**Data for crystals that contain iron: volume per atom, net spin moment per atom and formation energy**

The 9 crystals that contain iron below are listed with their volume per atom, net spin moment per atom and formation energy, computed by PBE in VASP. The mean atomic mass is fixed by the formula and does not depend on the calculations.

\begin{tabular}{lrrrrr}
\hline
crystal & structure & volume per atom (Å³) & mean atomic mass (u) & net moment per atom (μB) & formation energy (eV/atom) \\
\hline
FeCuC2O6 & R-3 & 9.8 & 23.9 & 0.5 & -1.16 \\
MgFeNi2B2 & C222 & 10.2 & 36.5 & 0.1 & -0.28 \\
La2Fe3C6 & Cmmm & 10.8 & 47.0 & 0.2 & 0.19 \\
ZrGa6Fe6 & Immm & 13.9 & 65.0 & 0.8 & -0.30 \\
Li8Fe3Pt3Si2 & R32 & 13.9 & 54.0 & 0.4 & -0.29 \\
Sc3Fe2Ge3 & Cmcm & 16.7 & 58.1 & 0.0 & -0.63 \\
BaFe4Cu5Sn4 & I4/mcm & 17.2 & 82.4 & 0.0 & -0.05 \\
SrFe2As4 & Fddd & 20.7 & 71.3 & 0.0 & -0.34 \\
ZnFeSb4 & P2\_1/c & 30.9 & 101.4 & 0.0 & 0.20 \\
\hline
\end{tabular}

Crystals with a larger volume per atom tend to have a smaller net spin moment per atom. The trend does not hold for ZrGa6Fe6 relative to MgFeNi2B2: volume per atom 13.9 Å³ against 10.2 Å³, net spin moment per atom 0.8 μB against 0.1 μB. The crystal with the larger volume per atom thus has the larger net spin moment per atom.